### Crystals that contain oxygen: density of states near the Fermi level, mean nearest-neighbour distance and formation energy

Set out below are the density of states near the Fermi level, mean nearest-neighbour distance and formation energy of 10 crystals that contain oxygen. Every value was calculated with VASP 6.6.1, using r2SCAN.

```
crystal,DOS within 0.2 eV of the Fermi level (states/eV per atom),mean nearest-neighbour distance (Å),formation energy (eV/atom)
BaNbO3 (cubic perovskite),0.3,2.2393,-3.169
BaSrNb2O6 (P4/mmm),0.3,2.1929,-3.157
La2BiO2 (I4/mmm),0.2,2.6392,-2.982
La2AsO2 (I4/mmm),0.2,2.5885,-2.963
TaNbO4 (Cmmm),0.5,2.0116,-2.824
SrVInO4 (I4mm),0.2,2.0852,-2.345
Ba2RuSnO6 (Fm-3m),0.5,2.1967,-2.240
ZnGa2GeO6 (P-6m2),0.1,1.8767,-1.686
InCuGe2O6 (R3),0.4,1.9189,-1.596
InCuSn2O6 (R3),0.7,2.0467,-1.576
```

- The extremes of formation energy are found in InCuSn2O6 (-1.576 eV/atom) and BaNbO3 (-3.169 eV/atom).
- In most cases, the crystal with the higher formation energy of a given pair is the one with the smaller mean nearest-neighbour distance.
- The tendency does not hold for La2BiO2 and BaNbO3. Although the formation energy of La2BiO2 is higher (-2.982 eV/atom as against -3.169 eV/atom), its mean nearest-neighbour distance of 2.6392 Å is larger than the 2.2393 Å of BaNbO3.
- The tendency is also broken by La2AsO2 and BaSrNb2O6. Of the two, La2AsO2 has the higher formation energy, -2.963 eV/atom as against -3.157 eV/atom, while its mean nearest-neighbour distance (2.5885 Å) is nonetheless larger than that of BaSrNb2O6 (2.1929 Å).
- A mean formation energy of -1.839 eV/atom is found for the 3 crystals that contain indium, and one of -2.717 eV/atom for the remaining crystals.